Computed surface energy and mean nearest-neighbour distance of films with (11-20) faces

The table below lists the surface energy and mean nearest-neighbour distance of 8 films with (11-20) faces, all calculated with PET-OMAD-S in UPET.

| crystal | crystal structure | film | surface energy (J/m²) | mean nearest-neighbour distance (Å) |
|---|---|---|---|---|
| Si3Ge4C(11-20) | P3m1 | 3.8 Å | 0.8 | 2.167 |
| CaZn2P2(11-20) | P-3m1 | 8.0 Å | 0.9 | 2.461 |
| TaNbC2(11-20) | P-6m2 | 5.5 Å | 2.2 | 2.062 |
| MgS(11-20) | wurtzite | 6.0 Å | 0.6 | 2.388 |
| InN(11-20) | wurtzite | 10.7 Å | 1.4 | 2.117 |
| AlInP2(11-20) | R3m | 6.1 Å | 0.9 | 2.387 |
| CaGe2(11-20) | CdI2 type | 18.3 Å | 0.7 | 2.683 |
| NbMoN2(11-20) | P-6m2 | 5.8 Å | 2.4 | 2.063 |

The mean nearest-neighbour distance ranged from 2.062 Å for TaNbC2(11-20) to 2.683 Å for CaGe2(11-20), so these two crystals had the smallest and the largest mean nearest-neighbour distance in the set. Across the table, the surface energy was generally lower for crystals whose mean nearest-neighbour distance was larger. Comparing CaZn2P2(11-20) with Si3Ge4C(11-20) went against the tendency: the mean nearest-neighbour distance of CaZn2P2(11-20) was larger (2.461 Å against 2.167 Å), yet its surface energy was higher (0.9 J/m² against 0.8 J/m²).